Each row is one of 10 point defects in crystals that contain hafnium, and the columns give its density of states near the Fermi level, change in volume per atom and substitution energy as calculated with PBE using the unnamed plane-wave code.

| crystal | crystal structure | defect | DOS within 0.4 eV of the Fermi level (states/eV per atom) | change in volume (%) | substitution energy (eV) |
|---|---|---|---|---|---|
| Zr4HfC2N3 | Cm | B-doped, cell of 30 atoms | 0.3 | 0.75 | 0.90 |
| HfTiSi4 | C2/m | Nb-doped, cell of 36 atoms | 0.3 | -0.86 | 0.41 |
| HfWCN | P3m1 | B-doped, cell of 36 atoms | 0.4 | 0.60 | 1.00 |
| HfW2 | cubic Laves | Re-doped, cell of 24 atoms | 0.4 | -0.44 | -0.54 |
| ZrHfAl4C5 | R3m | Si-doped, cell of 33 atoms | 0.2 | 3.03 | 1.58 |
| HfTi3C2N2 | Pm | V-doped, cell of 32 atoms | 0.3 | -0.67 | 1.24 |
| HfTa2C3 | Immm | V-doped, cell of 30 atoms | 0.3 | -0.96 | 0.82 |
| HfTi2WO8 | Cmm2 | Bi-doped, cell of 24 atoms | 0.3 | 5.96 | 5.14 |
| HfTi3 | P4/mmm | Ta-doped, cell of 32 atoms | 1.7 | -0.73 | 0.08 |
| Hf3NbC4 | R-3m | P-doped, cell of 32 atoms | 0.2 | 2.66 | 0.83 |

Start with the extremes: the change in volume per atom is largest for Bi-doped HfTi2WO8, at 5.96 %, and smallest for V-doped HfTa2C3, at -0.96 %. Where the substitution energy is higher, the change in volume per atom is usually larger too. P-doped Hf3NbC4 and V-doped HfTi3C2N2 break the rule: V-doped HfTi3C2N2 has a higher substitution energy (1.24 eV against 0.83 eV) and still a smaller change in volume per atom (-0.67 % against 2.66 %). A similar substitution energy does not mean a similar change in volume per atom. V-doped HfTa2C3 and P-doped Hf3NbC4 have a substitution energy of 0.82 eV and 0.83 eV, but a change in volume per atom of -0.96 % and 2.66 %. These are neutral defects, and their energies refer to exchange of atoms with the pure elements.